Calculations with UPET 0.3.1 at the PET-MAD-S 1.6 level supply the elastic constant C11, volume per atom, Young's modulus and density of the 19 crystals of two elements assembled in the table.

\begin{tabular}{lrrrrr}
\hline
crystal & structure & C11 (GPa) & volume per atom (Å³) & Young's modulus (GPa) & density (g/cm³) \\
\hline
GaPt3 & Cu3Au type & 278 & 14.94 & 184 & 18.205 \\
TaN & NiAs type & 529 & 10.62 & 458 & 15.242 \\
InAg3 & Cu3Au type & 88 & 18.44 & 57 & 9.870 \\
AlRu & CsCl type & 317 & 13.24 & 274 & 8.029 \\
WO3 & ReO3 type & 572 & 13.67 & 299 & 7.041 \\
InBi & zinc blende & 48 & 38.41 & 43 & 7.000 \\
LaCd & CsCl type & 51 & 30.09 & 29 & 6.935 \\
LiAg & CsCl type & 47 & 15.61 & 36 & 6.108 \\
TlCl & rock salt & 45 & 33.35 & 16 & 5.970 \\
VC & rock salt & 577 & 8.90 & 422 & 5.874 \\
Ge7Pb & P3m1 & 95 & 25.29 & 76 & 5.873 \\
YSb & rock salt & 142 & 29.82 & 89 & 5.866 \\
SiSn7 & P-43m & 60 & 33.33 & 52 & 5.350 \\
SrGa2 & P6/mmm & 111 & 25.37 & 83 & 4.954 \\
TcO3 & ReO3 type & 569 & 13.00 & 322 & 4.659 \\
ZnS2 & Pa-3 & 118 & 17.47 & 101 & 4.103 \\
YAl3 & Cu3Au type & 139 & 19.20 & 139 & 3.673 \\
Mg2C & antifluorite & 273 & 13.41 & 175 & 2.502 \\
BeS & zinc blende & 156 & 14.43 & 163 & 2.363 \\
\hline
\end{tabular}

Taken together, the entries show the Young's modulus growing with the elastic constant C11 in most cases, so that a higher elastic constant C11 mostly goes with a higher Young's modulus. One pair that goes against it is WO3 and TaN. Although WO3 has the higher elastic constant C11, 572 GPa compared with 529 GPa, its Young's modulus of 299 GPa is lower than the 458 GPa of TaN. At one end of the range of elastic constants C11 stands VC with 577 GPa, at the other TlCl with 45 GPa.